Calculated values of minimum direct gap, electron affinity and ionisation energy are tabulated for 11 films with (001) faces. The method is r2SCAN and the program VASP. All structures were first relaxed using PBEsol.

```
crystal         crystal structure                     film  minimum direct gap (eV)  electron affinity (eV)  ionisation energy (eV)
HfTiO4(001)                  P2/c                   10.1 Å                      2.6                   3.634                   6.261
Sc2GaN3(001)               I4/mmm                    6.6 Å                      1.4                   2.148                   3.525
Rb2CaH3Br(001)                  –  15 Å, Br at the surface                      4.3                   2.052                   6.145
Ta2SbN5(001)                    –  10 Å, Sb at the surface                      0.9                   4.418                   5.197
YbTe(001)                       –  12 Å, Yb at the surface                      1.8                   3.231                   4.982
GaN(001)                rock salt                    8.4 Å                      2.4                   4.040                   4.787
KSbF6(001)                  Fm-3m                    4.5 Å                      6.3                   3.567                   9.907
Li3Ag2Br5(001)                  –  14 Å, Ag at the surface                      3.6                   3.357                   5.028
ZrTiO4(001)                  P2/c                   12.7 Å                      2.6                   3.699                   6.342
ZrO2(001)                    Pnma                   12.9 Å                      4.0                   4.108                   7.955
SiO2(001)                P4_32_12                    8.8 Å                      4.2                   4.295                   8.451
```

On the whole, the minimum direct gap is larger where the ionisation energy is higher. Compare Ta2SbN5(001) with GaN(001): the ionisation energy is 5.197 eV and 4.787 eV respectively, so Ta2SbN5(001) has the higher ionisation energy, yet its minimum direct gap is smaller (0.9 eV against 2.4 eV). ZrTiO4(001) and Rb2CaH3Br(001) are a further exception. ZrTiO4(001) has the higher ionisation energy (6.342 eV against 6.145 eV), yet its minimum direct gap of 2.6 eV is smaller than that of Rb2CaH3Br(001), which is 4.3 eV. Of all the entries, KSbF6(001) has the largest minimum direct gap, at 6.3 eV. The smallest is that of Ta2SbN5(001), at 0.9 eV.